## Calculated maximum gap near the Fermi level and maximum atomic spin moment of point defects in crystals that contain oxygen

The table below holds the maximum gap near the Fermi level and maximum atomic spin moment for 12 point defects in crystals that contain oxygen. All values are computed with r2SCAN in VASP 6.6.1.

```
crystal    crystal structure                                      defect  max. gap near the Fermi level (eV)  max. spin moment of an atom (μB)
BiFeO3                   R3c                  Pt-doped, cell of 40 atoms                               1.100                              3.96
ZrO2                  Pca2_1                Zr vacancy, cell of 23 atoms                               2.868                              0.78
Ta2O5                   C2/c                Ta vacancy, cell of 27 atoms                               1.629                              0.38
Ba2ZrSnO6              Fm-3m                  Al-doped, cell of 40 atoms                               4.660                              0.11
Zr3TiO8                P-43m                                     3.12% N                               3.088                              0.42
AlGa3O6                   R3  Ga vacancy (site 2 of 3), cell of 39 atoms                               3.340                              0.55
Cd2SnO4                 Pbam                  Ag-doped, cell of 28 atoms                               0.519                              0.41
YNbO4                   P2/c                  Mo-doped, cell of 24 atoms                               2.259                              0.80
Al4CdO7                 C2/c                                    6.25% Hg                               2.707                              0.18
MoO3                  P2_1/c                  Lu-doped, cell of 32 atoms                               0.792                              0.74
MnSnO3                   R-3                  Cr-doped, cell of 40 atoms                               1.179                              4.53
GaCuO2                Pna2_1                  Pb-doped, cell of 32 atoms                               0.690                              0.36
```

The maximum gap near the Fermi level is largest for Al-doped Ba2ZrSnO6, at 4.660 eV, and smallest for Ag-doped Cd2SnO4, at 0.519 eV. In this table I see no clear relation between the maximum gap near the Fermi level and the maximum atomic spin moment. The mean maximum gap near the Fermi level comes to 3.539 eV over the 3 crystals that contain zirconium, and to 1.579 eV over all others.